**Films with (110) faces: calculated surface energy, work function and density of states near the Fermi level**

The following data cover 18 films with (110) faces. For each crystal they give the surface energy, work function and density of states near the Fermi level, calculated with PBE in Quantum ESPRESSO.

```
crystal        crystal structure    film  surface energy (J/m²)  work function (eV)  DOS within 0.2 eV of the Fermi level (states/eV per atom)
Mo(110)                      bcc  13.4 Å                  2.879               4.549                                                      0.827
RhRe(110)                 P4/mmm   3.8 Å                  2.736               4.881                                                      1.320
Ta2NbRu3(110)             P4/mmm   6.5 Å                  2.288               4.538                                                      0.768
Nb(110)                      bcc  14.0 Å                  2.080               4.536                                                      1.432
Co2Cu(110)                I4/mmm   9.0 Å                  2.056               4.682                                                      0.962
ScRu(110)              CsCl type  18.2 Å                  1.872               4.088                                                      0.963
Pd(110)                      fcc   8.4 Å                  1.680               4.781                                                      2.437
Ti2Cd(110)                I4/mmm  10.1 Å                  1.643               3.884                                                      1.480
ZnCu4(110)                  I4/m   4.1 Å                  1.595               4.229                                                      0.330
Al2CoCu(110)                Cmme   6.4 Å                  1.532               4.685                                                      0.663
MnZn(110)              CsCl type  17.0 Å                  1.497               4.575                                                      0.699
NiPtSi(110)         half-Heusler   9.8 Å                  1.452               5.033                                                      0.442
MnGaNiAg(110)               P4mm   4.0 Å                  1.142               4.322                                                      0.863
V2CN(110)                 P4/mmm   8.3 Å                  1.099               3.978                                                      0.809
Au(110)                      fcc  13.3 Å                  0.922               4.972                                                      0.281
AlBAs2(110)                 C2/m   7.0 Å                  0.893               4.732                                                      0.196
AgAu(110)                 P4/mmm  10.3 Å                  0.881               4.654                                                      0.255
IrSn4(110)                  Ccce   8.4 Å                  0.709               4.180                                                      0.475
```

Pd(110) shows the highest density of states near the Fermi level in the table, with 2.437 states/eV per atom. AlBAs2(110) lies at the other end, with 0.196 states/eV per atom. The data show a tendency for the density of states near the Fermi level and the surface energy to move together. A crystal with a higher density of states near the Fermi level mostly has a higher surface energy. The trend does not hold for Pd(110) relative to Mo(110). The density of states near the Fermi level is higher for Pd(110) (2.437 states/eV per atom) than for Mo(110) (0.827 states/eV per atom). The surface energy of Pd(110) (1.680 J/m²) is nonetheless lower than that of Mo(110) (2.879 J/m²).